Elastic constant C44, band gap and lattice parameter a computed for crystals with the half-Heusler structure

For 7 crystals with the half-Heusler structure, elastic constant C44, band gap and lattice parameter a were calculated with PBEsol using ABINIT. The results are given below.

```
crystal  C44 (GPa)  band gap (eV)  a (Å)
TiCoAs         101          1.362   5.54
HfNiGe          93          0.596   5.79
HfPtGe          84          1.165   6.11
ZrCoAs          83          1.225   5.77
ZrPtGe          79          1.242   6.13
YNiBi           47          0.207   6.39
YPtBi           46          0.000   6.65
```

The highest elastic constant C44 in the table belongs to TiCoAs (101 GPa), the lowest to YPtBi (46 GPa). Crystals with a higher elastic constant C44 mostly have a smaller lattice parameter a. The tendency does not hold for HfNiGe compared with ZrCoAs. Although the elastic constant C44 of HfNiGe is higher (93 GPa against 83 GPa), its lattice parameter a, 5.79 Å, is larger than the 5.77 Å of ZrCoAs.